### Table of electron affinity, ionisation energy and band gap for films that contain silicon

Below are electron affinity, ionisation energy and band gap for 8 films that contain silicon. Every value comes from r2SCAN calculations done in VASP. Before these calculations, all crystal structures had been relaxed with PBEsol.

<table>
<tr><th>crystal</th><th>crystal structure</th><th>film</th><th>electron affinity (eV)</th><th>ionisation energy (eV)</th><th>band gap (eV)</th></tr>
<tr><td>MoSi3C4(11-20)</td><td>P3m1</td><td>4.6 Å</td><td>4.966</td><td>5.175</td><td>0.209</td></tr>
<tr><td>ZrSiSO3(110)</td><td>–</td><td>9 Å, S at the surface</td><td>4.272</td><td>6.737</td><td>2.466</td></tr>
<tr><td>SiGeSn2(11-20)</td><td>R3m</td><td>8.5 Å, H-capped</td><td>3.665</td><td>4.651</td><td>0.986</td></tr>
<tr><td>Mg6SiGe2(001)</td><td>Immm</td><td>20.2 Å</td><td>3.551</td><td>4.060</td><td>0.509</td></tr>
<tr><td>CaMgSi(010)</td><td>Pnma</td><td>6.6 Å</td><td>3.538</td><td>3.738</td><td>0.200</td></tr>
<tr><td>Si3GeSn2(100)</td><td>Imm2</td><td>8.2 Å, H-capped</td><td>3.533</td><td>4.645</td><td>1.112</td></tr>
<tr><td>NaAlSi(100)</td><td>P4/nmm</td><td>8.2 Å</td><td>3.188</td><td>3.385</td><td>0.198</td></tr>
<tr><td>Si2N2O(010)</td><td>Cmc2_1</td><td>11.0 Å</td><td>3.184</td><td>6.845</td><td>3.661</td></tr>
</table>

Of all entries, MoSi3C4(11-20) comes out with the largest electron affinity (4.966 eV) and Si2N2O(010) with the smallest electron affinity (3.184 eV). For this set, ionisation energy shows no obvious dependence on electron affinity. Similar electron affinity does not mean similar ionisation energy here. NaAlSi(100) (3.188 eV) and Si2N2O(010) (3.184 eV) reach 3.385 eV and 6.845 eV respectively.